For 10 crystals of space group R-3, the effective hole mass and band gap listed here come from calculations with PBEsol, carried out in CP2K. The structures themselves were not optimized in this step but had already been relaxed with r2SCAN. Unlike the other columns, the mean atomic mass needs no calculation of this kind, since it comes straight from the formula.

```
crystal    hole mass (mₑ)  mean atomic mass (u)  band gap (eV)
Li2MgC2O6            3.72                  14.4            4.4
CaZnC2O6             2.17                  22.5            4.0
CaCdC2O6             1.96                  27.3            3.5
YScB2S6              0.60                  34.8            1.6
ScInB2S6             0.61                  37.4            1.2
LaScB2S6             0.65                  39.8            1.8
LuScB2S6             0.57                  43.4            1.5
Na2WSnO6             3.39                  44.5            2.8
TlAsF6               2.94                  49.2            4.7
Ag2WSnO6             2.05                  61.4            1.7
```

The largest effective hole mass in the table belongs to Li2MgC2O6, at 3.72 mₑ, while LuScB2S6 sits at the other end with 0.57 mₑ. As a rule, crystals with a larger band gap here also have a larger effective hole mass, though the pattern is not without exceptions. The comparison between CaZnC2O6 and Na2WSnO6 breaks the pattern. The band gap is 4.0 eV for CaZnC2O6 and 2.8 eV for Na2WSnO6, but the effective hole mass of CaZnC2O6, 2.17 mₑ, is smaller than the 3.39 mₑ found for Na2WSnO6. Averaged over the 4 crystals that contain sulfur, the effective hole mass comes to 0.61 mₑ. The remaining crystals average 2.71 mₑ.

Whether all of these crystals can be produced is a question such calculations leave open. Some of them are, for now, purely hypothetical.